## Point defects in crystals that contain selenium and their change in volume per atom and distance to the site's neighbours

This table holds calculated values for 11 point defects in crystals that contain selenium. It gives their change in volume per atom and distance to the site's neighbours. LDA in GPAW was used.

```
crystal      crystal structure                      defect  change in volume (%)  mean distance to neighbours (Å)
PbSe                 rock salt                       25% I                   6.8                            3.151
Sn2SeS3                   P3m1                     16.7% I                   5.9                            3.058
ZrTi2Se5S                 P3m1                      20% Bi                   4.2                            2.980
GaCuSe2                  I-42d  Pb-doped, cell of 32 atoms                   2.7                            2.736
HfSnTeSe3                 P3m1                    16.7% Cl                   1.0                            2.830
MgSe               zinc blende                    12.5% Al                   0.2                            2.478
SnPbSe2                   R-3m  Ag-doped, cell of 28 atoms                  −1.9                            2.868
Zr2Hf2Se5S3               P3m1                      20% Cl                  −2.2                            2.611
Pb3TeSeS                  P3m1  Ag-doped, cell of 24 atoms                  −3.3                            2.831
Cd4Te2SeS                 Pmm2                      25% Ag                  −3.7                            2.607
VTl3Se4                  I-43m                      25% As                  −6.3                            2.412
```

Crystals with a larger change in volume per atom mostly have a larger distance to the site's neighbours. Pb-doped GaCuSe2 is an exception. Its change in volume per atom is larger than that of Ag-doped SnPbSe2 (2.7 % against −1.9 %). But its distance to the site's neighbours is smaller: 2.736 Å against 2.868 Å. The change in volume per atom ranges from −6.3 % for VTl3Se4 with 25% As to 6.8 % for PbSe with 25% I.